## Point defects in crystals that contain oxygen and their maximum gap near the Fermi level and maximum atomic spin moment

For 11 point defects in crystals that contain oxygen I have computed the maximum gap near the Fermi level and maximum atomic spin moment with PBE+D3(BJ), using GPAW 26.7.0. The results are collected in the table below. I did not relax the structures with the method used for the properties but beforehand, with PBEsol.

```
crystal	crystal structure	defect	max. gap near the Fermi level (eV)	max. spin moment of an atom (μB)
CO2	P4_12_12	25% B	6.62	0.091
SiO2	Ima2	4.17% N	4.96	0.287
Al3GaO6	R3	Zn-doped, cell of 40 atoms	4.42	0.113
Si2GeO6	C2	12.5% B	4.42	0.151
Li2SiO3	Cmc2_1	In-doped, cell of 36 atoms	4.00	0.165
Si3SnO8	C2	In-doped, cell of 24 atoms	3.22	0.096
AlGaO3	R32	12.5% Ge	3.10	0.247
Si3GeO8	C2	Si vacancy (site 2 of 2), cell of 23 atoms	2.94	0.586
Mg3B2O6	Pnnm	25% Hg	2.28	0.197
SnSiO4	Cmmm	Si vacancy, +0.8% biaxial strain in the (001) plane, cell of 23 atoms	2.20	0.356
MgCdSn2O6	R3	25% Al	2.04	0.079
```

The largest maximum atomic spin moment in the table belongs to the Si vacancy in Si3GeO8 and the smallest to MgCdSn2O6 with 25% Al. For these crystals, maximum gap near the Fermi level and maximum atomic spin moment seem to vary independently of one another.